Below you find the density and mean nearest-neighbour distance of 12 crystals that contain zirconium. None of these values were measured. They were calculated with PBE in GPAW.

| crystal | density (g/cm³) | mean nearest-neighbour distance (Å) |
|---|---|---|
| CaZrSb2 (R-3m) | 5.52 | 3.00 |
| ZrMoSi4 (Cmme) | 5.48 | 2.62 |
| Zr5Hf3Si8 (Pm) | 7.20 | 2.60 |
| Zr3Si5Ge8 (Pmm2) | 4.32 | 2.46 |
| Zr7NbC4 (R3m) | 6.38 | 2.24 |
| Zr3HfO8 (I-42m) | 7.03 | 2.07 |
| ZrZnO3 (R3c) | 5.69 | 2.03 |
| ZrAl2PbO6 (P4/mmm) | 7.09 | 2.01 |
| ZrHf2TiO8 (P-42m) | 7.85 | 2.00 |
| ZrSnH3 (Cmcm) | 5.94 | 1.96 |
| ZrHfTiVO8 (Cmm2) | 5.83 | 1.93 |
| ZrTi3O8 (I-42m) | 4.77 | 1.91 |

Sorting the crystals by mean nearest-neighbour distance does not sort them by density. No clear link between the two appears here. Some crystals contain hafnium. There are 4 of them. On average, their density is 6.98 g/cm³. For the others, the average is 5.65 g/cm³. Which crystal has the highest density? The answer is ZrHf2TiO8, with 7.85 g/cm³. The lowest density is found for Zr3Si5Ge8, with 4.32 g/cm³. Not every crystal here has been made. Some exist only on paper, and calculations of this kind cannot tell us which ones can be.